**Summary of elastic constant C11 and mean nearest-neighbour distance in crystals of three elements**

For 15 crystals of three elements, we calculated the elastic constant C11 and mean nearest-neighbour distance with MACE-MPA-0, using MACE, and collect the results here. Mean atomic mass is set by the formula alone and is not a calculated quantity.

| crystal | structure | mean atomic mass (u) | C11 (GPa) | mean nearest-neighbour distance (Å) |
|---|---|---|---|---|
| BaLi9Co2 | P6/mmm | 26 | 43.6 | 2.66 |
| V6RuGe | Pm-3 | 60 | 317.1 | 2.42 |
| MgCu2Si | P6_3/mmc | 45 | 127.3 | 2.41 |
| Si20Sn3C | P3m1 | 39 | 130.6 | 2.31 |
| LaMg2Mn | P4/mmm | 61 | 46.5 | 2.98 |
| Zr4HfN5 | I4/m | 61 | 464.7 | 2.27 |
| LuYO3 | P3m1 | 62 | 263.8 | 2.25 |
| MnAlFe2 | Heusler | 48 | 233.6 | 2.47 |
| Ca2Cr2O5 | P4/mmm | 29 | 226.4 | 2.09 |
| Co2Ni9Pt | P4/mmm | 70 | 313.5 | 2.49 |
| GaIn3S6 | R3 | 61 | 118.5 | 2.51 |
| Zn2AgAu | Heusler | 109 | 107.5 | 2.75 |
| MgAu4Sn | F-43m | 155 | 88.8 | 2.96 |
| MgNi2O4 | spinel | 29 | 151.0 | 1.98 |
| ZrHfN2 | P-3m1 | 74 | 462.8 | 2.28 |

Of all entries, LaMg2Mn has the largest mean nearest-neighbour distance, at 2.98 Å, and MgNi2O4 the smallest, at 1.98 Å. As the elastic constant C11 rises, the mean nearest-neighbour distance mostly drops, though not in every case. V6RuGe runs against this trend: its elastic constant C11 is higher than that of MgNi2O4 (317.1 GPa against 151.0 GPa), yet its mean nearest-neighbour distance, at 2.42 Å, is larger than the 1.98 Å of MgNi2O4.